Included here are 12 films with (100) faces, each with its mean nearest-neighbour distance and surface energy. The calculations were carried out in UPET 0.3.1 at the PET-OMat-S level.

| crystal | crystal structure | film | mean nearest-neighbour distance (Å) | surface energy (J/m²) |
|---|---|---|---|---|
| CsGaS2(100) | C2/c | 10.7 Å | 2.588 | 0.172 |
| AlGa4As5(100) | Imm2 | 4.0 Å | 2.427 | 0.472 |
| AlGa2Sb2As(100) | Imm2 | 8.6 Å | 2.581 | 0.499 |
| Al3Ga(100) | P2_1/m | 6.6 Å | 2.845 | 0.632 |
| Co3NiPd2O6(100) | C2/m | 21.4 Å | 1.920 | 0.916 |
| AlCuAg2(100) | I-4m2 | 3.8 Å | 2.648 | 0.995 |
| Al2Cu(100) | I4/mcm | 9.1 Å | 2.504 | 1.227 |
| Pt2Si(100) | I4/mmm | 11.8 Å | 2.462 | 1.453 |
| Hf4N3(100) | I4/mmm | 11.3 Å | 2.213 | 1.612 |
| TaCrO4(100) | Cmmm | 12.9 Å | 1.931 | 1.821 |
| Al2GaPtRu2(100) | Cmmm | 8.5 Å | 2.586 | 1.834 |
| YRu2Si2(100) | I4/mmm | 8.3 Å | 2.509 | 2.167 |

Al3Ga(100) has the largest mean nearest-neighbour distance of all entries, at 2.845 Å. At the other end is Co3NiPd2O6(100), with 1.920 Å. Within this table, mean nearest-neighbour distance and surface energy show no clear relationship. AlGa2Sb2As(100) and Al2GaPtRu2(100) have nearly the same mean nearest-neighbour distance (2.581 Å and 2.586 Å) but clearly different values of surface energy (0.499 J/m² and 1.834 J/m²).